The table lists the band gaps of 9 crystals of space group Cmc2_1, calculated with rSCAN in GPAW. Before the calculations reported here, each structure was relaxed using r2SCAN. The mean atomic mass is fixed by the formula and does not depend on the calculations.

```
crystal	mean atomic mass (u)	band gap (eV)
RbKTe3	101.5	0.788
Zn2CdTe3	104.3	1.540
ScTaO4	48.3	4.103
Zn2CdS3	56.6	2.238
Ag2GeS3	64.1	0.885
RbKSe3	72.3	0.980
RbKS3	44.1	1.615
Zn2CdSe3	80.0	1.532
Na2GeS3	35.8	2.868
```

Crystals with a larger band gap tend to have a lower mean atomic mass. An exception is Zn2CdTe3: its band gap is larger than that of Ag2GeS3 (1.540 eV against 0.885 eV), yet its mean atomic mass is higher (104.3 u against 64.1 u). Values of band gap along a group: Zn2CdS3 2.238 eV, Zn2CdSe3 1.532 eV, Zn2CdTe3 1.540 eV. The steps down the group do not all change the band gap in the same direction.